PET-MAD-S 1.6 calculations in UPET gave the defect formation energy, maximum shift of a host atom and outward shift of the neighbours listed here for 12 point defects in crystals that contain gallium.

```
crystal	crystal structure	defect	defect formation energy (eV)	max. shift of a host atom (Å)	mean outward shift of neighbours (Å)
GaIn3SbP3	R3m	Ga vacancy, cell of 31 atoms	2.3	2.17	-0.50
GaInSbAs	Pm	Sb vacancy (next to 1 Ga and 3 In), cell of 31 atoms	1.6	0.63	-0.29
Ga3InAs2P2	Pm	Ga-on-In antisite (next to 4 As), cell of 32 atoms	-0.3	0.15	-0.14
Ga2AsP	R3m	P vacancy, cell of 27 atoms	3.7	0.58	-0.10
GaAs	Pa-3	As vacancy, cell of 31 atoms	1.9	0.76	-0.10
Nb6AlGa	Pm-3	Al vacancy, cell of 31 atoms	3.6	0.03	-0.01
AlGa2Sb3	Imm2	Ga-on-Al antisite, cell of 30 atoms	0.0	0.01	-0.01
GaAlAs2	Cm	Al-on-Ga antisite (site 2 of 4), cell of 32 atoms	-0.3	0.01	-0.01
AlGa3Bi2As2	P3m1	Al-on-Ga antisite (site 2 of 3), cell of 32 atoms	-0.2	0.01	0.00
AlGa2P3	P3m1	Al-on-Ga antisite (site 1 of 2), cell of 54 atoms	-0.4	0.00	0.00
AlGa3P4	Pmm2	Al-on-Ga antisite (site 2 of 2), cell of 32 atoms	-0.4	0.00	0.00
GaRu	P4/mmm	Ga vacancy, −1.5% biaxial strain in the (001) plane, cell of 31 atoms	3.4	0.07	0.01
```

In most pairs of crystals, the one with the larger maximum shift of a host atom had the smaller outward shift of the neighbours. The comparison of the Ga vacancy in GaRu with the Ga-on-Al antisite in AlGa2Sb3 ran the other way. With 0.07 Å against 0.01 Å, the Ga vacancy in GaRu had the larger maximum shift of a host atom, yet its outward shift of the neighbours of 0.01 Å was larger than the −0.01 Å of the Ga-on-Al antisite in AlGa2Sb3. Crystals that contain indium, 3 in all, averaged 0.98 Å in maximum shift of a host atom, against 0.16 Å for the remaining ones. Each defect was neutral, and its energy was calculated for exchange of atoms with the pure elements.